Calculations with PET-OMAD-S in UPET have given us the Debye temperature and lattice parameter b of 10 crystals of space group P2/m that contain antimony, which are set out in the table below.

```
crystal       elastic Debye temperature (K)   b (Å)
Ti4Sb2AsP                             360.1  3.6345
CuAu3Sb4                              165.2  4.3262
TaNbSb4                               314.8  3.6292
Lu4Sb2AsP                             176.0  3.9589
Y4Sb2AsP                              306.0  4.1373
Li2YSbSe4                             265.1  4.0036
Li2YSbTe2Se2                          233.8  4.1604
Li2YSbTe4                             224.5  4.2819
CuAu3Sn2Sb2                           175.6  4.2645
Sc4Sb2AsP                             348.9  3.8784
```

On the whole, crystals with a higher Debye temperature tend to have a smaller lattice parameter b, although the trend is not without exceptions. This tendency does not hold everywhere. Y4Sb2AsP has a higher Debye temperature than Lu4Sb2AsP (306.0 K against 176.0 K), yet its lattice parameter b of 4.1373 Å is larger than the 3.9589 Å of Lu4Sb2AsP.